This table gives calculated work function, surface energy and net spin moment per atom for 11 films with (11-20) faces. The calculations used PBEsol and were run in GPAW 26.7.0.

```
crystal         crystal structure   film  work function (eV)  surface energy (J/m²)  net moment per atom (μB)
AlCoRh(11-20)                P3m1  4.0 Å               4.305                  2.219                      0.61
CrTe(11-20)             NiAs type  6.1 Å               4.313                  0.714                      1.85
Mn2BiAs(11-20)              P-6m2  7.6 Å               4.400                  0.975                      1.54
FeCo2(11-20)                P-3m1  6.2 Å               4.432                  2.830                      2.02
Fe2TeSe(11-20)              P-6m2  3.9 Å               4.447                  0.491                      0.68
MnTe(11-20)             NiAs type  8.3 Å               4.457                  0.624                      1.92
MnPdTe2(11-20)              P-3m1  4.1 Å               4.567                  0.380                      0.77
Fe3Ge2(11-20)               P-6m2  3.9 Å               4.687                  1.677                      1.15
LiCrPBr(11-20)               P3m1  3.5 Å               4.727                  0.558                      0.75
TiCrSb2(11-20)              P-3m1  4.0 Å               4.915                  1.165                      0.72
Mn2SeS(11-20)                P3m1  6.0 Å               4.934                  0.433                      2.17
```

Among these crystals, Mn2SeS(11-20) shows the largest net spin moment per atom (2.17 μB), while AlCoRh(11-20) shows the smallest (0.61 μB). Knowing the net spin moment per atom of a crystal in this table gives little indication of its work function.